Below are 8 crystals that contain hydrogen with their minimum direct gaps. The values come from calculations with PBE0@PBE, run in GPAW 26.7.0. The crystal structures used here were relaxed beforehand with PBE. Unlike the other values, the mean atomic mass follows directly from the formula.

```
crystal    structure  minimum direct gap (eV)  mean atomic mass (u)
CaHI        P6_3/mmc                     5.18                 56.00
CsLiH4SO5         Cm                     6.99                 21.33
CaHCl       P6_3/mmc                     5.81                 25.51
CaHBr       P6_3/mmc                     5.47                 40.33
Li2HClO         Pnma                     7.63                 13.27
Cs4HCl2F        Cmmm                     5.36                 77.82
NaH        rock salt                     6.45                 12.00
Ta2AgHO6          R3                     5.05                 56.68
```

- A larger minimum direct gap goes with a lower mean atomic mass in most cases here.
- This does not hold for CsLiH4SO5 and NaH. CsLiH4SO5 has the larger minimum direct gap of the two, 6.99 eV against 6.45 eV. Its mean atomic mass of 21.33 u is higher than the 12.00 u of NaH.
- The minimum direct gap drops at every step along CaHCl 5.81 eV, CaHBr 5.47 eV, CaHI 5.18 eV, where one element moves down its group.
- The 3 crystals that contain oxygen have a mean minimum direct gap of 6.56 eV. The rest average 5.65 eV.
- Li2HClO has the largest minimum direct gap in the table, 7.63 eV. Ta2AgHO6 has the smallest minimum direct gap, 5.05 eV.

Not all of these crystals may be possible to make. The calculations do not show this. Some are known only on paper.